For 17 single layers, the ionisation energy, minimum direct gap and electron affinity given below were obtained from HSE06@PBE calculations performed in GPAW. The crystal structures had been relaxed beforehand with rev-vdW-DF2.

```
crystal	ionisation energy (eV)	minimum direct gap (eV)	electron affinity (eV)
Sn2TeSe	4.302	0.995	3.3
SnSb2Te4	4.909	0.941	4.1
Si3H	4.957	2.112	3.4
BAs	5.122	1.192	3.9
GeC	5.247	2.842	2.4
Sb4Te3Se3	5.345	1.254	4.3
BP	5.358	1.376	4.0
CdPTe3	5.424	1.410	4.0
MoSe2	5.458	2.126	3.4
InBr	5.497	3.227	2.3
MgSnO2	5.765	3.081	3.0
CdSnP2S6	6.067	2.861	3.4
TlF	6.582	4.618	2.0
GeSiO3	6.693	5.746	1.2
ZnCl2	8.890	6.060	2.8
As3H5O10	9.166	5.274	3.9
CaCl2	9.224	7.691	1.7
```

A larger minimum direct gap generally goes with a smaller electron affinity in this set. As3H5O10 and GeC depart from this tendency. As3H5O10 has the larger minimum direct gap (5.274 eV against 2.842 eV), yet its electron affinity (3.9 eV) is larger than that of GeC (2.4 eV). Likewise, CdPTe3 has a larger minimum direct gap than Sn2TeSe (1.410 eV and 0.995 eV, respectively), while the electron affinity of CdPTe3 (4.0 eV) is larger than that of Sn2TeSe (3.3 eV).